**Calculated volume per atom, maximum atomic spin moment and degree of spin polarisation near the Fermi level across crystals of space group R-3m**

We compute the volume per atom, maximum atomic spin moment and degree of spin polarisation near the Fermi level of 6 crystals of space group R-3m with LDA, using VASP 6.6.1, and collect the results in the table.

```
crystal,volume per atom (Å³),max. spin moment of an atom (μB),degree of spin polarisation (%)
Sm2YZn4Cd,20.419,5.4,76.41
Fe2CO,8.217,1.7,72.69
Nb4CrN5,9.881,1.7,7.96
Fe3Co,10.491,2.2,0.86
LaNdH6,9.622,2.9,97.04
NaSmS2,22.042,5.2,100.00
```

At 22.042 Å³, the volume per atom of NaSmS2 exceeds that of every other crystal here, and at 8.217 Å³, the volume per atom of Fe2CO falls below all the rest. Where the maximum atomic spin moment is larger, the volume per atom is usually larger too. Sm2YZn4Cd and NaSmS2 run against this tendency: Sm2YZn4Cd has the larger maximum atomic spin moment of the two (5.4 μB against 5.2 μB), yet its volume per atom, 20.419 Å³, is smaller than that of NaSmS2, 22.042 Å³.